Computed formation energy and minimum direct gap for a set of crystals of two elements

The following table gives 7 crystals of two elements together with their formation energy and minimum direct gap, as obtained from PBEsol calculations run in VASP 6.6.1.

```
crystal	structure	formation energy (eV/atom)	minimum direct gap (eV)
Al2O3	R3m	-3.041	4.1
CaCl2	Pbcn	-2.446	5.6
SrS	rock salt	-2.190	2.8
RbBr	rock salt	-1.858	4.2
GeO2	I4/mmm	-1.594	2.9
Cs2Se	Fdd2	-1.024	2.2
AgSb2	P2_1/c	0.108	0.5
```

AgSb2 stands out with the highest formation energy in the table (0.108 eV/atom), while the lowest formation energy belongs to Al2O3 (-3.041 eV/atom). Crystals with a higher formation energy tend to have a smaller minimum direct gap, although the trend is not strict. CaCl2 and Al2O3 are an example that does not fit. Although the formation energy of CaCl2 is higher (-2.446 eV/atom, versus -3.041 eV/atom for Al2O3), its minimum direct gap is larger (5.6 eV, versus 4.1 eV).